Logged here are 9 crystals of space group Amm2 that contain tin with their formation energy, density and volume per atom, computed at the PET-OMAD-S level using UPET. The column of mean atomic mass comes from the chemical formula, not from the calculations.

\begin{tabular}{lrrrr}
\hline
crystal & mean atomic mass (u) & formation energy (eV/atom) & density (g/cm³) & volume per atom (Å³) \\
\hline
Ge3Sn3Te2Se3S & 91.52 & -0.2561 & 5.98 & 25.40 \\
In4AgAu2Sn3 & 131.72 & -0.0152 & 9.60 & 22.78 \\
Y2GaSn2As & 93.31 & -0.6894 & 6.74 & 22.98 \\
Ca2SnSb & 80.16 & -0.7594 & 4.63 & 28.75 \\
Y2GaSn2Sb & 101.12 & -0.6335 & 6.81 & 24.64 \\
Ca2AgSn & 76.68 & -0.4881 & 4.71 & 27.02 \\
Y2GaSn2Bi & 115.66 & -0.5761 & 7.56 & 25.40 \\
Si2Sn3C3 & 56.04 & 0.8121 & 5.29 & 17.59 \\
Cu5AuSn2 & 94.02 & -0.0229 & 10.59 & 14.74 \\
\hline
\end{tabular}

Taken across the table, the crystals with the larger volume per atom mostly show the lower formation energy. Ca2AgSn goes against this: its volume per atom is larger than that of Y2GaSn2As (27.02 Å³ against 22.98 Å³), yet its formation energy is higher (-0.4881 eV/atom against -0.6894 eV/atom). Y2GaSn2As -0.6894 eV/atom, Y2GaSn2Sb -0.6335 eV/atom, Y2GaSn2Bi -0.5761 eV/atom: here one element moves down its group whilst the others stay fixed, and each step brings a rise in formation energy. These results do not establish that each crystal can be made. Some have only ever been proposed on paper.